Calculated longitudinal speed of sound, bulk modulus and shear modulus of crystals of space group Pmm2

We calculated the longitudinal speed of sound, bulk modulus and shear modulus of 12 crystals of space group Pmm2 with PET-OMAD-S, using UPET, and collected the results in this table.

| crystal | longitudinal speed of sound (km/s) | bulk modulus (GPa) | shear modulus (GPa) |
|---|---|---|---|
| CdHgTeS | 3.13 | 48.09 | 12.7 |
| AlGa2InSbAs3 | 4.30 | 56.69 | 28.9 |
| MgZn5Se6 | 4.31 | 58.95 | 24.9 |
| Ga4SbAs2P | 4.60 | 62.10 | 35.7 |
| Al4SbAs2P | 5.56 | 65.50 | 34.5 |
| InBAsP | 5.26 | 89.29 | 40.0 |
| B4SbAs2P | 7.22 | 133.08 | 100.5 |
| Nb2WMoAs4 | 5.54 | 173.87 | 92.5 |
| CuRu3 | 6.08 | 277.02 | 118.8 |
| PtRuW2 | 5.10 | 304.37 | 135.9 |
| PtIrW2 | 5.05 | 327.10 | 158.0 |
| TaWMo2N4 | 6.52 | 337.17 | 146.7 |

The highest longitudinal speed of sound in the table belongs to B4SbAs2P, at 7.22 km/s, and the lowest longitudinal speed of sound belongs to CdHgTeS, at 3.13 km/s. Crystals with a higher longitudinal speed of sound tend to have a higher bulk modulus as well. Al4SbAs2P and PtIrW2 go against the trend. With 5.56 km/s against 5.05 km/s, Al4SbAs2P has the higher longitudinal speed of sound, yet its bulk modulus of 65.50 GPa is lower than the 327.10 GPa of PtIrW2. B4SbAs2P and PtRuW2 also go against the trend. B4SbAs2P has the higher longitudinal speed of sound (7.22 km/s against 5.10 km/s), yet its bulk modulus is lower (133.08 GPa against 304.37 GPa). The series B4SbAs2P 7.22 km/s, Al4SbAs2P 5.56 km/s, Ga4SbAs2P 4.60 km/s swaps one element for the next one down its group, and each time the longitudinal speed of sound goes down.